The volume per atom and density in this table belong to 9 crystals of space group P6mm and result from calculations with PBE in VASP 6.6.1. The formula alone fixes the mean atomic mass, so this column does not come from the calculations.

\begin{tabular}{lrrr}
\hline
crystal & volume per atom (Å³) & density (g/cm³) & mean atomic mass (u) \\
\hline
Ba2Hf2O & 31.35 & 6.9 & 129.53 \\
Li3Hf3Pb & 19.41 & 9.3 & 109.07 \\
Sn3Te2O & 33.28 & 5.2 & 104.55 \\
In2S & 27.44 & 5.3 & 87.23 \\
BiO4 & 14.91 & 6.1 & 54.60 \\
Be2Se3 & 17.94 & 4.7 & 50.99 \\
Mg3CdS2 & 22.23 & 3.1 & 41.57 \\
MoH3 & 7.63 & 5.4 & 24.74 \\
MgSi3N2 & 16.63 & 2.3 & 22.76 \\
\hline
\end{tabular}

The volume per atom ranges from 7.63 Å³ for MoH3 up to 33.28 Å³ for Sn3Te2O. Sort the table by volume per atom, and the mean atomic mass mostly increases along with it. Compare In2S and Li3Hf3Pb: the volume per atom is 27.44 Å³ for In2S and 19.41 Å³ for Li3Hf3Pb, while the mean atomic mass is 87.23 u and 109.07 u. So In2S has the larger volume per atom but a lower mean atomic mass.